## Crystals with the hcp structure: Fermi velocity, lattice parameter a and density

The table lists Fermi velocity, lattice parameter a and density for 11 crystals with the hcp structure. All values were calculated with WC in GPAW.

```json
[
  {"crystal": "Re", "mean Fermi velocity (×10⁵ m/s)": 5.479, "a (Å)": 2.76, "density (g/cm³)": 21.114},
  {"crystal": "Ta", "mean Fermi velocity (×10⁵ m/s)": 4.947, "a (Å)": 2.88, "density (g/cm³)": 16.475},
  {"crystal": "Hf", "mean Fermi velocity (×10⁵ m/s)": 3.509, "a (Å)": 3.17, "density (g/cm³)": 13.615},
  {"crystal": "Ru", "mean Fermi velocity (×10⁵ m/s)": 6.861, "a (Å)": 2.70, "density (g/cm³)": 12.521},
  {"crystal": "Ag", "mean Fermi velocity (×10⁵ m/s)": 12.989, "a (Å)": 2.87, "density (g/cm³)": 10.670},
  {"crystal": "Lu", "mean Fermi velocity (×10⁵ m/s)": 3.053, "a (Å)": 3.45, "density (g/cm³)": 10.551},
  {"crystal": "Ni", "mean Fermi velocity (×10⁵ m/s)": 1.977, "a (Å)": 2.46, "density (g/cm³)": 9.262},
  {"crystal": "Nb", "mean Fermi velocity (×10⁵ m/s)": 4.870, "a (Å)": 2.84, "density (g/cm³)": 8.549},
  {"crystal": "V", "mean Fermi velocity (×10⁵ m/s)": 3.214, "a (Å)": 2.59, "density (g/cm³)": 6.289},
  {"crystal": "Al", "mean Fermi velocity (×10⁵ m/s)": 15.132, "a (Å)": 2.84, "density (g/cm³)": 2.725},
  {"crystal": "Li", "mean Fermi velocity (×10⁵ m/s)": 7.914, "a (Å)": 3.08, "density (g/cm³)": 0.557}
]
```

Sorting by Fermi velocity gives no clear order in the lattice parameter a. Lu has the largest lattice parameter a in the table, 3.45 Å. The smallest lattice parameter a belongs to Ni, with 2.46 Å.